Here we turn to 8 crystals that contain phosphorus. Their formation energy and net spin moment per atom, as listed in the table, come from calculations with PBE performed in VASP. Not all of these crystals need exist outside of calculation. Results of this kind leave open whether they can be made.

| crystal | structure | formation energy (eV/atom) | net moment per atom (μB) |
|---|---|---|---|
| Mn3Co20P6 | Fm-3m | -0.29 | 1.0 |
| Mn3Ru3AsP2 | P-62m | -0.37 | 1.3 |
| Mn3Ni3AsP2 | P-62m | -0.44 | 0.9 |
| LaMnP | P6_3/mmc | -0.76 | 1.0 |
| Sr3Mn2As2P2 | C2/c | -0.78 | 0.0 |
| ZrMnP | Pnma | -1.06 | 0.6 |
| V2HgP4O14 | P-1 | -2.08 | 0.1 |
| LiMnPO4 | I-4 | -2.14 | 0.7 |

Where the formation energy is higher, the net spin moment per atom is usually larger too. Counter to this trend, the formation energy of Sr3Mn2As2P2 (-0.78 eV/atom) is higher than that of LiMnPO4 (-2.14 eV/atom), and yet the net spin moment per atom of Sr3Mn2As2P2 (0.0 μB) is smaller than that of LiMnPO4 (0.7 μB). Within this set, Mn3Co20P6 shows the highest formation energy and LiMnPO4 the lowest.